This table summarises the effective electron mass, effective hole mass, minimum direct gap and maximum zone-centre phonon frequency without LO shift of 12 crystals that contain hafnium. The values are not measured but were calculated with PBE in CP2K.

```
crystal           structure  electron mass (mₑ)  hole mass (mₑ)  minimum direct gap (eV)  max. phonon at Γ, no LO shift (cm⁻¹)
HfPtGe         half-Heusler                 0.3             0.3                      1.1                                179.39
HfPtSi         half-Heusler                 1.0             0.4                      2.2                                262.54
HfCu2HgS4             I-42m                 0.4             1.1                      0.8                                359.93
HfNiSi         half-Heusler                 0.7             0.7                      1.2                                298.60
HfTiGe2O8              Immm                 0.4             1.8                      1.3                                789.31
HfGeO4                I-4m2                 0.5             4.4                      2.9                                701.93
SrHfS3     cubic perovskite                 0.2             0.6                      1.3                                343.41
HfTiS4             I4_1/amd                 0.8             1.0                      1.1                                476.61
HfTiSe4            I4_1/amd                 0.7             0.9                      0.8                                349.29
Ba2HfTiO6             Fm-3m                 0.7             1.1                      2.3                                738.61
Hf2As2S               P-3m1                 0.3             0.3                      0.9                                263.45
HfSi4C5               I-4m2                 0.3             0.7                      0.8                                859.05
```

The effective hole mass and the maximum zone-centre phonon frequency without LO shift rise together in most cases, though not in every pair of crystals. HfCu2HgS4 departs from this tendency. Its effective hole mass is larger than that of HfSi4C5 (1.1 mₑ against 0.7 mₑ), yet its maximum zone-centre phonon frequency without LO shift is lower (359.93 cm⁻¹ against 859.05 cm⁻¹). A mean maximum zone-centre phonon frequency without LO shift of 743.28 cm⁻¹ is found for the 3 crystals that contain oxygen, as against 376.92 cm⁻¹ for the rest of the table.